**Maximum atomic spin moment and gap between filled and empty levels of point defects in crystals that contain magnesium**

The table lists maximum atomic spin moment and gap between filled and empty levels for 8 point defects in crystals that contain magnesium. All values were calculated at the PBEsol0 level with VASP. The crystal structures were relaxed beforehand with PBEsol.

```
crystal     crystal structure                                                             defect  max. spin moment of an atom (μB)  gap between filled and empty levels (eV)
Mg3ZnO4                  R-3m                                       Zn vacancy, cell of 31 atoms                              0.25                                     0.000
CaMgO2                   R-3m                                       Mg vacancy, cell of 27 atoms                              0.26                                     0.000
Mg3CdO4                P4/mmm  Fe-doped, −2% biaxial strain in the (001) plane, cell of 32 atoms                              3.67                                     2.749
MgZnSi2N4                  Pc                                          C-doped, cell of 32 atoms                              0.35                                     2.654
BaSrMgTeO6              F-43m                                                            16.7% N                              0.58                                     1.652
MgV2O6                   C2/m                                                            16.7% N                              0.61                                     3.178
MgO                 rock salt                                          P-doped, cell of 32 atoms                              0.33                                     0.000
MgZn2O3                  P3m1                                         Ni-doped, cell of 36 atoms                              1.74                                     0.109
```

In this table, gap between filled and empty levels and maximum atomic spin moment tend to rise together. C-doped MgZnSi2N4 and Ni-doped MgZn2O3 go against this tendency. C-doped MgZnSi2N4 has the larger gap between filled and empty levels (2.654 eV against 0.109 eV), but its maximum atomic spin moment is smaller (0.35 μB against 1.74 μB).